### Work function and density of states near the Fermi level for films with (100) faces that contain nitrogen

The following values are calculated, not measured: work function and density of states near the Fermi level for 8 films with (100) faces that contain nitrogen, obtained with LDA in SIESTA. Before these calculations, the structures were relaxed with a different method, PBEsol.

| crystal | crystal structure | film | work function (eV) | DOS within 0.2 eV of the Fermi level (states/eV per atom) |
|---|---|---|---|---|
| Zr2N(100) | rutile | 13.4 Å | 2.76 | 0.807 |
| Ti8CN3(100) | Cmmm | 3.5 Å | 3.13 | 0.988 |
| HfTiN(100) | Pmn2_1 | 4.7 Å | 3.20 | 0.999 |
| TaNbN(100) | P4/nmm | 6.2 Å | 3.41 | 0.803 |
| Ti2Mo2CN(100) | I-4m2 | 6.3 Å | 3.88 | 0.844 |
| Nb3CN2(100) | C2/m | 14.1 Å | 3.91 | 0.434 |
| HfMoN2(100) | Pnnm | 5.0 Å | 4.11 | 0.787 |
| WMoN2(100) | Imm2 | 4.3 Å | 4.25 | 0.657 |

Zr2N(100) shows the smallest work function (2.76 eV), and WMoN2(100) the largest (4.25 eV). Crystals with a larger work function tend to have a lower density of states near the Fermi level, although the trend is not strict.

One departure from the trend: HfTiN(100) has a larger work function than Zr2N(100) (3.20 eV versus 2.76 eV), while its density of states near the Fermi level is higher (0.999 states/eV per atom versus 0.807 states/eV per atom). With work functions of 3.88 eV and 3.91 eV, Ti2Mo2CN(100) and Nb3CN2(100) hardly differ in this respect, whereas their densities of states near the Fermi level of 0.844 states/eV per atom and 0.434 states/eV per atom do. For the 3 crystals that contain molybdenum, the work function averages 4.08 eV. The remaining crystals average 3.28 eV.